Below you will find 13 crystals with the zinc-blende structure. Their lattice parameter a, band gap and density were computed with revPBE in Quantum ESPRESSO. The mean atomic mass column is not computed by the method. It is fixed by the formula of each crystal.

\begin{tabular}{lrrrr}
\hline
crystal & a (Å) & band gap (eV) & density (g/cm³) & mean atomic mass (u) \\
\hline
BN & 3.631 & 4.5 & 3.444 & 12.41 \\
SiC & 4.384 & 1.4 & 3.162 & 20.05 \\
GeC & 4.629 & 1.7 & 5.667 & 42.32 \\
ZnO & 4.653 & 0.7 & 5.365 & 40.69 \\
BeS & 4.910 & 3.3 & 2.305 & 20.54 \\
HfC & 5.083 & 0.4 & 9.638 & 95.25 \\
SnC & 5.104 & 0.6 & 6.531 & 65.36 \\
CoSi & 5.107 & 0.0 & 4.340 & 43.51 \\
GaP & 5.543 & 1.5 & 3.927 & 50.35 \\
SiGe & 5.621 & 0.7 & 3.767 & 50.36 \\
MgS & 5.737 & 3.4 & 1.982 & 28.18 \\
InP & 5.997 & 0.4 & 4.490 & 72.90 \\
InAs & 6.234 & 0.0 & 5.202 & 94.87 \\
\hline
\end{tabular}

Crystals with a higher density tend to have a higher mean atomic mass as well, though not in every case. The tendency does not hold for ZnO and SiGe. The density of ZnO is 5.365 g/cm³ and that of SiGe is 3.767 g/cm³, but the mean atomic mass of ZnO (40.69 u) is lower than that of SiGe (50.36 u). Density is mean atomic mass over volume per atom, so heavier atoms can be outweighed by a larger volume. That is what happens for SiGe: its volume per atom is 22.20 Å³, against 12.59 Å³ for ZnO, and this makes it the less dense crystal. The series SiC 3.162 g/cm³, GeC 5.667 g/cm³, SnC 6.531 g/cm³ shows a steady rise in density as one element moves down its group. Taking only the 4 crystals that contain carbon, the mean density comes to 6.249 g/cm³. The rest of the table gives 3.869 g/cm³. Among these crystals, HfC has the highest density (9.638 g/cm³) and MgS the lowest (1.982 g/cm³).